Calculated minimum direct gaps of crystals that contain tin

For 10 crystals that contain tin we ran vdW-DF-cx calculations in SIESTA. The table shows the resulting minimum direct gaps. The crystal structures had been relaxed with rev-vdW-DF2 before these calculations. We list the mean atomic mass for reference. It is obtained from the formula alone.

| crystal | structure | minimum direct gap (eV) | mean atomic mass (u) |
|---|---|---|---|
| MgGe2Sn3O6 | P4mm | 1.90 | 51.81 |
| GeSnO2 | Pma2 | 2.17 | 55.83 |
| Ge3Sn5O8 | P4mm | 1.34 | 58.71 |
| Sn5O6 | P2_1/c | 1.79 | 62.69 |
| GeSnS2 | Pma2 | 0.71 | 63.86 |
| Sn2SeS3 | P3m1 | 1.05 | 68.76 |
| Sn2SeS | P2_1/m | 0.85 | 87.11 |
| GeSnSe2 | P2_1/m | 0.79 | 87.32 |
| GeSnSe2 | Pma2 | 0.56 | 87.32 |
| PtSnSe2S2 | Cm | 1.02 | 89.31 |

Among these crystals, GeSnO2 has the largest minimum direct gap (2.17 eV) and GeSnSe2 (Pma2) the smallest (0.56 eV). If you compare pairs of crystals, the one with the larger minimum direct gap mostly has the lower mean atomic mass. The tendency does not hold for PtSnSe2S2 and GeSnS2. The minimum direct gap of PtSnSe2S2 is 1.02 eV and that of GeSnS2 is 0.71 eV, but the mean atomic mass of PtSnSe2S2 (89.31 u) is higher than that of GeSnS2 (63.86 u). The series GeSnO2 2.17 eV, GeSnS2 0.71 eV, GeSnSe2 (Pma2) 0.56 eV shows a steady drop in minimum direct gap as one element moves down its group.